### Density of states near the Fermi level and net spin moment per atom of films with (110) faces

Listed here are 6 films with (110) faces together with their density of states near the Fermi level and net spin moment per atom, which were obtained from revPBE calculations in GPAW. The geometries used here come from an earlier relaxation with PBEsol.

```
crystal         crystal structure                     film  DOS within 0.2 eV of the Fermi level (states/eV per atom)  net moment per atom (μB)
Mn2Fe3Rh5(110)                  –  10 Å, Mn at the surface                                                        0.9                      2.18
FeRh(110)                       –  10 Å, Fe at the surface                                                        0.8                      2.11
MnRh(110)                       –   8 Å, Mn at the surface                                                        1.0                      2.01
MnFeRh2(110)                    –   8 Å, Fe at the surface                                                        1.0                      1.96
CoPt(110)                  P4/mmm                    5.6 Å                                                        1.5                      1.24
MnRh2Re(110)                    –   8 Å, Re at the surface                                                        1.2                      0.72
```

Crystals with a larger net spin moment per atom tend to have a lower density of states near the Fermi level. Compared with FeRh(110), Mn2Fe3Rh5(110) has a larger net spin moment per atom (2.18 μB vs. 2.11 μB) and still a higher density of states near the Fermi level (0.9 states/eV per atom vs. 0.8 states/eV per atom), contrary to the trend. With 2.18 μB, Mn2Fe3Rh5(110) shows the largest net spin moment per atom in the table, while the smallest net spin moment per atom, 0.72 μB, belongs to MnRh2Re(110).